## Band gap, formation energy and volume per atom of crystals of space group C2

Below are 10 crystals of space group C2. For each one, the table shows the band gap, formation energy and volume per atom that come out of our PBEsol calculations in VASP 6.6.1.

| crystal | band gap (eV) | formation energy (eV/atom) | volume per atom (Å³) |
|---|---|---|---|
| SbAsTe2Se | 0.00 | -0.0023 | 28.22 |
| AlCuAs2P2 | 0.85 | -0.0994 | 18.52 |
| Ga2In4Sb3As3 | 0.00 | -0.1424 | 29.23 |
| Cu5Sn | 0.00 | 0.0098 | 12.99 |
| LaYTa2O8 | 3.92 | -3.3371 | 12.81 |
| ZrSi3O8 | 5.25 | -2.9494 | 17.95 |
| VInAs | 0.00 | -0.0147 | 17.57 |
| ZnBeGe2As2P2 | 0.71 | -0.1759 | 19.68 |
| ZnCuAgSnSe4 | 0.00 | -0.3377 | 24.15 |
| Li2Ga2SeS3 | 2.76 | -1.0002 | 20.48 |

Cu5Sn has the highest formation energy in the table, 0.0098 eV/atom, and LaYTa2O8 has the lowest, -3.3371 eV/atom. Formation energy and band gap tend to pull in opposite directions here: a higher formation energy usually comes with a smaller band gap. Compare AlCuAs2P2 with ZnCuAgSnSe4. With -0.0994 eV/atom against -0.3377 eV/atom, AlCuAs2P2 has the higher formation energy, yet its band gap of 0.85 eV comes out larger than the 0.00 eV we find for ZnCuAgSnSe4. Among these crystals, 5 contain arsenic. Their formation energy averages -0.0869 eV/atom, compared with -1.5229 eV/atom for the others.